Calculated change in volume per atom and substitution energy of point defects in crystals that contain copper

For 8 point defects in crystals that contain copper, the change in volume per atom and substitution energy were calculated with MACE-MPA-0 in MACE 0.3.16, and the results are collected in the table.

| crystal | crystal structure | defect | change in volume (%) | substitution energy (eV) |
|---|---|---|---|---|
| Cu2HgSnS4 | I-42m | V-doped, cell of 32 atoms | -2.180 | -1.09 |
| AlCu6Ir | P4/mmm | Ni-doped, cell of 32 atoms | -0.817 | -0.32 |
| AlCu3Pt4 | I4/mmm | Co-doped, cell of 32 atoms | -0.765 | 1.05 |
| TiAlCu2 | Heusler | Mn-doped, cell of 32 atoms | -0.347 | 1.16 |
| Cu2AuAsS4 | P-42m | Zn-doped, cell of 32 atoms | -0.068 | -1.66 |
| TaCuS2 | P6_3mc | Hf-doped, cell of 32 atoms | 0.785 | -0.96 |
| BaGaCuP2 | I-4m2 | Cd-doped, cell of 25 atoms | 2.219 | 0.21 |
| Zn2AlCuSe4 | I-42m | Cd-doped, cell of 32 atoms | 2.377 | 1.02 |

In this table, the change in volume per atom and the substitution energy show no clear relation to each other. The highest substitution energy in the table belongs to Mn-doped TiAlCu2 (1.16 eV), the lowest to Zn-doped Cu2AuAsS4 (-1.66 eV).

These are neutral defects, and the stated energies correspond to exchanging atoms with the pure elements.